## Calculated maximum shift of a host atom and defect formation energy of silicon vacancies

The table below lists the maximum shift of a host atom and defect formation energy of 9 silicon vacancies, all calculated with PET-OMat-S in UPET.

| crystal | crystal structure | defect | max. shift of a host atom (Å) | defect formation energy (eV) |
|---|---|---|---|---|
| TiNbSi4 | Amm2 | Si vacancy (site 2 of 4), cell of 29 atoms | 0.24 | 0.30 |
| Si5GeN8 | Pm | Si vacancy (site 1 of 5), cell of 27 atoms | 0.24 | 11.11 |
| HfPdSi | Pnma | Si vacancy, cell of 23 atoms | 0.10 | 2.71 |
| ZnIr2Si2 | P-3m1 | Si vacancy, cell of 29 atoms | 0.86 | 1.87 |
| Si4GeSn3 | R3m | Si vacancy (site 3 of 4), cell of 31 atoms | 0.46 | 1.34 |
| SnGeSiC | R3m | Si vacancy, cell of 27 atoms | 0.44 | 2.40 |
| NbReSi | P-62m | Si vacancy (6-fold site), cell of 26 atoms | 0.10 | 1.70 |
| NbSiC2 | P6_3mc | Si vacancy, cell of 31 atoms | 0.30 | 4.17 |
| LaMn2Si2 | I4/mmm | Si vacancy, cell of 24 atoms | 0.18 | 3.23 |

Knowing the defect formation energy of a crystal here tells us little about its maximum shift of a host atom, since the two do not appear to be related in any clear way.

We treat the defects as neutral, and take the pure elements as the source and sink of the exchanged atoms.